A computational survey of density, volume per atom and formation energy in crystals that contain cadmium

Calculated values of the density, volume per atom and formation energy are presented for 11 crystals that contain cadmium. The calculations were carried out with the unnamed plane-wave code at the PBE level. The mean atomic mass listed in the table is obtained from the composition alone and not from the calculations.

| crystal | density (g/cm³) | mean atomic mass (u) | volume per atom (Å³) | formation energy (eV/atom) |
|---|---|---|---|---|
| ZnCd3Hg2Te6 (P3m1) | 6.15 | 131 | 35.3 | -0.346 |
| In3TlCdAs4Se (R3m) | 5.72 | 104 | 30.2 | -0.232 |
| Cd2SeS (Pmc2_1) | 5.01 | 84 | 27.8 | -0.638 |
| Cd2Hg2SeS3 (R3m) | 6.08 | 100 | 27.4 | -0.398 |
| Cd3Hg2SeS4 (R3m) | 5.80 | 95 | 27.1 | -0.449 |
| CdGeAs2 (Aem2) | 5.25 | 84 | 26.5 | -0.067 |
| YCd4SbO4 (P4/mmm) | 6.52 | 72 | 18.5 | -1.202 |
| MgZnCd4PdPt (Fmm2) | 9.51 | 105 | 18.3 | -0.232 |
| MgZn3Cd8Pd2Pt2 (Fmm2) | 9.87 | 108 | 18.1 | -0.215 |
| CdCu3Ge4O8 (Pm) | 4.34 | 45 | 17.2 | -0.770 |
| ZnCd2O3 (Imm2) | 6.16 | 56 | 15.2 | -1.121 |

Of the crystals considered, CdGeAs2 has the highest formation energy, at -0.067 eV/atom, whereas YCd4SbO4 has the lowest, at -1.202 eV/atom. A higher mean atomic mass is, for the most part, accompanied by a higher formation energy.

ZnCd3Hg2Te6 and CdGeAs2 run counter to this tendency. The mean atomic mass of ZnCd3Hg2Te6 (131 u) exceeds that of CdGeAs2 (84 u), whereas the formation energy of ZnCd3Hg2Te6 (-0.346 eV/atom) is lower than that of CdGeAs2 (-0.067 eV/atom). A further exception is found for YCd4SbO4 and CdCu3Ge4O8: YCd4SbO4 has the higher mean atomic mass of the two (72 u against 45 u), yet its formation energy (-1.202 eV/atom) is lower than that of CdCu3Ge4O8 (-0.770 eV/atom). The mean formation energy is -1.031 eV/atom for the 3 crystals that contain oxygen and -0.322 eV/atom for all others.